# Calculated Young's modulus, transverse speed of sound, longitudinal speed of sound and volume per atom of crystals that contain hafnium

This table gives the Young's modulus, transverse speed of sound, longitudinal speed of sound and volume per atom of 15 crystals that contain hafnium. The values come from SevenNet-l3i5 calculations run in SevenNet.

| crystal | Young's modulus (GPa) | transverse speed of sound (km/s) | longitudinal speed of sound (km/s) | volume per atom (Å³) |
|---|---|---|---|---|
| Zr2HfTiN4 (C2) | 326 | 3.89 | 7.16 | 11.6 |
| Hf2Ti2VN5 (Imm2) | 289 | 3.46 | 6.67 | 10.4 |
| Hf2TiNbN4 (I-4m2) | 276 | 3.16 | 6.27 | 11.1 |
| Hf2SiSnO8 (Pmmn) | 275 | 3.74 | 6.80 | 11.4 |
| HfGeSn2O8 (P-1) | 240 | 3.61 | 6.62 | 11.9 |
| HfSi2SnO8 (I-4m2) | 236 | 3.87 | 7.29 | 11.0 |
| HfGeO4 (Pc) | 230 | 3.29 | 6.22 | 10.7 |
| SrCaHf2O6 (Imm2) | 219 | 3.48 | 6.20 | 13.5 |
| Hf4CrN5 (I4/m) | 207 | 2.50 | 5.36 | 11.4 |
| HfNbCo4Mo2Si4 (Pm) | 204 | 3.00 | 6.07 | 13.2 |
| ZrHf3Si8 (Amm2) | 179 | 3.15 | 5.60 | 16.5 |
| HfSi5N8 (Pm) | 166 | 3.73 | 8.01 | 11.7 |
| LiHfTiBiO6 (R3) | 118 | 2.51 | 4.78 | 12.5 |
| Hf2TiNbO8 (Cm) | 115 | 2.54 | 5.97 | 13.5 |
| HfSi3S8 (C2/m) | 92 | 3.13 | 5.45 | 19.1 |

HfSi3S8 has the largest volume per atom, with 19.1 Å³. Hf2Ti2VN5 has the smallest, with 10.4 Å³. The Young's modulus and the volume per atom tend to move in opposite directions. Where the Young's modulus is higher, the volume per atom is mostly smaller. Zr2HfTiN4 and HfGeO4 go against this tendency. Zr2HfTiN4 has the higher Young's modulus of the two (326 GPa against 230 GPa). Yet its volume per atom is larger (11.6 Å³ against 10.7 Å³). Another exception is the pair of SrCaHf2O6 and HfSi5N8. SrCaHf2O6 has the higher Young's modulus, with 219 GPa against 166 GPa. Yet the volume per atom of SrCaHf2O6 is larger, with 13.5 Å³ against 11.7 Å³.